**Computed band gaps of crystals that contain tin**

We calculate the band gaps of 13 crystals that contain tin with LDA, using FLEUR, and collect the results below. A prior r2SCAN+rVV10 relaxation fixes the structures used here. The calculations do not produce the mean atomic mass. The formula determines it.

| crystal | structure | band gap (eV) | mean atomic mass (u) |
|---|---|---|---|
| MoSnTe4 | P-6m2 | 0.00 | 121 |
| SnPbSeS | P-6m2 | 0.32 | 109 |
| SnS | Pnma | 0.77 | 75 |
| Sn2CS2 | I4/mmm | 0.00 | 63 |
| SnSe | Pnma | 0.57 | 99 |
| Sn4Se3S | Pm | 0.60 | 93 |
| SnPbTe2 | Amm2 | 0.17 | 145 |
| GeSnO2 | P4mm | 0.59 | 56 |
| SnO | P4/nmm | 0.00 | 67 |
| SnTe | Cmc2_1 | 0.25 | 123 |
| GeSnTeS | R3m | 0.38 | 88 |
| SnS | P4/nmm | 0.25 | 75 |
| Sn2SeS | Pmc2_1 | 0.56 | 87 |

Across the table, the band gap and the mean atomic mass vary without a clear connection. Sn4Se3S and GeSnO2 share almost the same band gap (0.60 eV, 0.59 eV) and still differ clearly in mean atomic mass (93 u, 56 u).